Data brief: lattice thermal conductivity at 300 K, minimum optical phonon frequency and estimated Vickers hardness of crystals of space group R3m

This brief records the lattice thermal conductivity at 300 K, minimum optical phonon frequency and estimated Vickers hardness calculated for 8 crystals of space group R3m. All values came from PET-OMat-S calculations run in UPET 0.3.1.

```
crystal      lattice thermal conductivity at 300 K (W/(m K))  min. optical phonon at Γ (cm⁻¹)  estimated Vickers hardness (GPa)
B7Sb2As2P3                                               128                               66                                16
GaAlAs2                                                   34                               64                                 6
Ga3B2P5                                                   27                               64                                10
Al7As6P                                                   48                               41                                 6
Al7Sb2As2P3                                               19                               36                                 5
Ga7Sb2As2P3                                               11                               31                                 5
In4SbAs2P                                                  7                               29                                 3
In7As6P                                                   18                               25                                 4
```

- B7Sb2As2P3 had the highest estimated Vickers hardness, at 16 GPa, and In4SbAs2P the lowest, at 3 GPa.
- A higher estimated Vickers hardness tended to go with a higher minimum optical phonon frequency.
- An exception appeared between In7As6P and In4SbAs2P. The estimated Vickers hardness was 4 GPa for In7As6P and 3 GPa for In4SbAs2P, but the minimum optical phonon frequency was 25 cm⁻¹ and 29 cm⁻¹, so the minimum optical phonon frequency of In7As6P was lower.

The calculations gave no information on whether each crystal can actually be made. Some of them exist only on paper.